# Values of net spin moment per atom, formation energy and band gap on the k-point mesh in crystals that contain silicon

The table lists the net spin moment per atom, formation energy and band gap on the k-point mesh of 8 crystals that contain silicon, calculated with PBE+U in VASP 6.6.1. A gap below 0.1 eV counts as zero. The mean atomic mass is given by the composition alone and requires no calculation of the crystal.

| crystal | structure | mean atomic mass (u) | net moment per atom (μB) | formation energy (eV/atom) | gap on the k-point mesh (eV) |
|---|---|---|---|---|---|
| Ba2CoSi2O7 | P-42_1m | 41.81 | 0.0 | -3.087 | 3.37 |
| MnCoSi2O6 | C2/c | 26.60 | 0.0 | -2.623 | 2.73 |
| EuYSi4N7 | P6_3mc | 34.71 | 0.5 | -1.456 | 2.08 |
| Eu2SiO4 | P2_1/c | 56.57 | 2.0 | -3.378 | 1.81 |
| Eu2Pd3IrSi4 | C222 | 92.77 | 0.0 | -0.776 | 0.00 |
| Li2Gd2Si3 | Cmcm | 58.95 | 0.0 | -0.597 | 0.00 |
| Eu4Zn3Si5 | P-6m2 | 78.70 | 0.0 | -0.435 | 0.00 |
| Gd2Ga6AuSi4 | R-3m | 80.17 | 1.1 | -0.269 | 0.00 |

- On the whole, the band gap on the k-point mesh falls as the mean atomic mass rises, though the trend admits exceptions.
- One departure from the trend concerns Ba2CoSi2O7 and MnCoSi2O6. The mean atomic mass is 41.81 u for Ba2CoSi2O7 and 26.60 u for MnCoSi2O6, while the band gap on the k-point mesh is 3.37 eV and 2.73 eV respectively, so the band gap on the k-point mesh of Ba2CoSi2O7 is larger.
- A mean band gap on the k-point mesh of 2.64 eV applies to the 3 crystals that contain oxygen, while the rest average 0.42 eV.